With PET-OMat-S in UPET 0.3.1, the minimum optical phonon frequency, Young's modulus and Poisson's ratio were calculated for 13 crystals that contain nickel, and the table collects the results.

```
crystal	structure	min. optical phonon at Γ (cm⁻¹)	Young's modulus (GPa)	Poisson's ratio
NiCuAgSn	Pmn2_1	32	58	0.4129
Ni6SiTe2	I4mm	75	116	0.3354
MnFeNi9Pt	Amm2	88	227	0.2989
Al5Ni3Cu2	P4/mmm	88	158	0.3132
MnFe3Ni2Pt2	Pmmm	90	188	0.2523
AlNiCu2	R-3m	93	140	0.3305
ZrHfNiP	P2_1/m	103	222	0.2632
NiSnP2O8	C2/m	124	144	0.2148
V4Ni4Si3Sn	P-43m	130	191	0.2927
NiS3	Pmmm	138	113	0.3304
NiAs2	fluorite	154	89	0.3764
NiS	P4_2/mmc	156	65	0.4016
AlFeCoNi	P4mm	183	155	0.3390
```

In the table, the highest minimum optical phonon frequency belongs to AlFeCoNi (183 cm⁻¹) and the lowest minimum optical phonon frequency to NiCuAgSn (32 cm⁻¹). In this table, the minimum optical phonon frequency and the Young's modulus show no clear connection. For the 3 crystals that contain copper, the minimum optical phonon frequency averages 71 cm⁻¹. The remaining crystals average 124 cm⁻¹. Such calculations leave open whether each crystal here can actually be made, and a few are known only on paper.